Computed longitudinal speed of sound, estimated Vickers hardness, transverse speed of sound and minimum direct gap for crystals that contain arsenic

This table gives calculated values, not measured ones: the longitudinal speed of sound, estimated Vickers hardness, transverse speed of sound and minimum direct gap of 13 crystals that contain arsenic, obtained with PBEsol in VASP.

\begin{tabular}{lrrrrr}
\hline
crystal & structure & longitudinal speed of sound (km/s) & estimated Vickers hardness (GPa) & transverse speed of sound (km/s) & minimum direct gap (eV) \\
\hline
B4AsP3 & Amm2 & 10.0 & 23.1 & 6.486 & 1.155 \\
Al4AsP3 & P-4m2 & 7.2 & 6.7 & 4.032 & 1.357 \\
Al4As3P & R3m & 6.2 & 6.2 & 3.473 & 1.997 \\
Ga5AsP4 & I-4 & 5.8 & 7.7 & 3.402 & 1.535 \\
AlGaAsP & I2\_12\_12\_1 & 5.9 & 6.8 & 3.391 & 1.414 \\
Ga4AsP3 & R3m & 5.8 & 7.7 & 3.366 & 1.215 \\
Al4SbAs2P & P3m1 & 5.7 & 5.4 & 3.157 & 0.461 \\
Al8SbAs7 & Pm & 5.6 & 5.5 & 3.101 & 1.173 \\
Al3InAs4 & P-43m & 5.2 & 5.4 & 2.885 & 1.300 \\
Ga3In3AsP5 & P3m1 & 5.1 & 5.8 & 2.870 & 0.578 \\
Al2GaIn3As3P3 & Cm & 5.1 & 5.4 & 2.808 & 0.941 \\
AlGaSbAs & I2\_12\_12\_1 & 4.8 & 5.2 & 2.707 & 0.696 \\
Al2InSb2As & I-4m2 & 4.4 & 4.1 & 2.414 & 0.344 \\
\hline
\end{tabular}

- A larger minimum direct gap tends to go with a higher transverse speed of sound in this table.
- Counter to this tendency, the transverse speed of sound of AlGaAsP (3.391 km/s) is lower than that of B4AsP3 (6.486 km/s), even though the minimum direct gap of AlGaAsP is larger (1.414 eV vs 1.155 eV).
- The comparison of Al2GaIn3As3P3 with Al4SbAs2P gives another counterexample. Although Al2GaIn3As3P3 has the larger minimum direct gap of the two (0.941 eV against 0.461 eV), its transverse speed of sound is lower than that of Al4SbAs2P, at 2.808 km/s against 3.157 km/s.
- Among the 4 crystals that contain antimony, the mean minimum direct gap is 0.668 eV, against 1.277 eV for all other entries.
- The minimum direct gap hardly separates B4AsP3 (1.155 eV) from Al8SbAs7 (1.173 eV), while the transverse speed of sound does: 6.486 km/s against 3.101 km/s.